PBEsol calculations in the unnamed code give the density of states near the Fermi level, substitution energy and distance to the site's neighbours of the 9 indium-doped crystals that contain tin listed here.

| crystal | crystal structure | defect | DOS within 0.4 eV of the Fermi level (states/eV per atom) | substitution energy (eV) | mean distance to neighbours (Å) |
|---|---|---|---|---|---|
| RhSn2 | I4/mcm | In-doped, cell of 24 atoms | 0.39 | 0.123 | 3.210 |
| Pd5SnP | P4/mmm | In-doped, cell of 28 atoms | 0.35 | -0.162 | 2.832 |
| Cu3Sn | P6_3/mmc | In-doped, cell of 24 atoms | 0.27 | 0.085 | 2.727 |
| Ag5HgSn2 | Pm | In-doped, cell of 32 atoms | 0.25 | -0.198 | 2.980 |
| Li7Sn2 | Cmmm | In-doped, cell of 36 atoms | 0.21 | 0.901 | 3.015 |
| SiGeSn2 | P3m1 | In-doped, cell of 32 atoms | 0.15 | 0.158 | 2.597 |
| Si5Sn | P-3m1 | In-doped, cell of 36 atoms | 0.14 | 0.741 | 2.640 |
| Si5Ge5SnC | Pm | In-doped, cell of 24 atoms | 0.12 | -0.705 | 2.523 |
| SiGe2Sn | R3m | In-doped, cell of 32 atoms | 0.12 | 0.213 | 2.582 |

- The 4 crystals that contain silicon have a mean density of states near the Fermi level of 0.13 states/eV per atom, the others one of 0.29 states/eV per atom.
- The density of states near the Fermi level mostly rises with the distance to the site's neighbours: a larger distance to the site's neighbours tends to mean a higher density of states near the Fermi level.
- Compare In-doped Li7Sn2 with In-doped Pd5SnP: distance to the site's neighbours 3.015 Å against 2.832 Å, density of states near the Fermi level 0.21 states/eV per atom against 0.35 states/eV per atom. The distance to the site's neighbours of In-doped Li7Sn2 is larger, and still its density of states near the Fermi level is lower.

Defect energies are for neutral defects, with atoms exchanged with the pure elements.